### Table of calculated band gaps for crystals that contain tin

Listed below are the band gaps of 8 crystals that contain tin, as calculated with LAK using VASP. The crystal structures were relaxed beforehand with PBE. The mean atomic mass is not a calculated quantity. It follows directly from the chemical formula.

```
crystal,band gap (eV),mean atomic mass (u)
ZrHf2SnSe8 (P1),0.6,99.9
Mg2GeSnO6 (R3),3.9,33.6
Sn3PO4F3 (R3),4.2,46.2
SiSn3O8 (Cmmm),2.0,42.7
BaSrTiSnO6 (Pmm2),3.3,48.8
SrLa2SnO6 (R32),2.1,58.0
Si2SnO6 (C2),3.9,30.1
Ni3Ag3Sn2 (Pm),0.0,92.1
```

With 4.2 eV, Sn3PO4F3 has the largest band gap of all crystals in the table, whereas the band gap of Ni3Ag3Sn2 is smallest, at 0.0 eV. Where the mean atomic mass is higher, the band gap is mostly smaller. One deviation from the trend is found when BaSrTiSnO6 is compared with SiSn3O8: with a higher mean atomic mass (48.8 u against 42.7 u), BaSrTiSnO6 nevertheless has a band gap that is larger (3.3 eV against 2.0 eV).